Calculated values only: Sommerfeld coefficient, quasiparticle mass enhancement and maximum lasting d-shell moment of 20 crystals that contain hafnium, obtained with w2dynamics at the PBEsol+DMFT level. All calculations start from structures relaxed with PBEsol. The calculations assume a paramagnet at 600 K.

| crystal | structure | Sommerfeld coefficient γ (mJ/(K²·mol of atoms)) | mass enhancement | max. lasting moment of a d shell (μB) |
|---|---|---|---|---|
| HfFe2 | cubic Laves | 9.27 | 1.9 | 0.74 |
| Zr2HfVS8 | C222 | 3.11 | 1.8 | 1.06 |
| HfTiAg3 | P4mm | 2.40 | 1.4 | 0.56 |
| HfTiCu3 | P4mm | 1.83 | 1.2 | 0.35 |
| HfV3C4 | Pm-3m | 1.46 | 1.2 | 0.15 |
| HfTiRu3 | P4mm | 3.06 | 1.2 | 0.18 |
| Hf8Cr | I4/mmm | 4.38 | 1.2 | 0.81 |
| HfTi3CN3 | Pm-3m | 0.94 | 1.1 | 0.08 |
| ZrHfTiN3 | Imm2 | 1.01 | 1.1 | 0.15 |
| Zr2HfNbS8 | C222 | 1.16 | 1.1 | 0.30 |
| HfNb3CN3 | Pm-3m | 1.26 | 1.1 | 0.11 |
| HfMo2 | cubic Laves | 1.25 | 1.1 | 0.00 |
| HfMoSi2C4 | P3m1 | 0.58 | 1.1 | 0.11 |
| Zr2HfTiN2 | Amm2 | 1.31 | 1.1 | 0.07 |
| HfNbN2 | P6_3/mmc | 1.26 | 1.0 | 0.05 |
| Hf5NbC3 | P31m | 1.94 | 1.0 | 0.10 |
| HfAlPd2 | I4/mmm | 1.30 | 1.0 | 0.02 |
| HfAlPd2 | Heusler | 1.31 | 1.0 | 0.02 |
| HfPdSi | Pnma | 0.13 | 1.0 | 0.02 |
| HfAlPd2 | P4/mmm | 1.60 | 1.0 | 0.02 |

- Between HfMo2 (0.00 μB) and Zr2HfVS8 (1.06 μB) lies the whole spread of maximum lasting d-shell moment in this table.
- The maximum lasting d-shell moment mostly follows the quasiparticle mass enhancement: the larger the one, the larger the other, with some exceptions.
- HfMo2 and Hf5NbC3 go against this: HfMo2 has the larger quasiparticle mass enhancement (1.1 against 1.0), yet its maximum lasting d-shell moment is smaller, 0.00 μB against 0.10 μB.
- Mean maximum lasting d-shell moment: 0.02 μB for the 4 crystals that contain palladium, 0.30 μB for all others.